# Films that contain titanium: mean nearest-neighbour distance and surface energy

Values for mean nearest-neighbour distance and surface energy of 9 films that contain titanium come from SevenNet-0 calculations run in SevenNet.

| crystal | crystal structure | film | mean nearest-neighbour distance (Å) | surface energy (J/m²) |
|---|---|---|---|---|
| SrTiO3(100) | I4/mcm | 11.1 Å | 2.01 | 0.883 |
| TiS(11-20) | WC type | 9.8 Å | 2.43 | 1.041 |
| Ti2MoGe2(101) | P4/mbm | 12.3 Å | 2.56 | 1.756 |
| HfTiO4(100) | I-4m2 | 3.9 Å | 1.91 | 0.623 |
| TiTa2(0001) | P-3m1 | 8.5 Å | 2.69 | 2.664 |
| TiVO4(010) | Cmmm | 13.2 Å | 1.87 | 0.356 |
| Zr3Ti2N5(100) | C2/m | 10.6 Å | 2.13 | 1.641 |
| TiReSi(10-10) | P-62m | 7.9 Å | 2.51 | 1.956 |
| Ti3Nb(100) | I4/mmm | 6.0 Å | 2.81 | 1.809 |

The surface energy and the mean nearest-neighbour distance tend to move together: higher surface energy, larger mean nearest-neighbour distance. One exception is TiTa2(0001). Its surface energy is higher than that of Ti3Nb(100) (2.664 J/m² vs 1.809 J/m²), but its mean nearest-neighbour distance is smaller (2.69 Å vs 2.81 Å). The mean nearest-neighbour distance ranges from 1.87 Å for TiVO4(010) to 2.81 Å for Ti3Nb(100).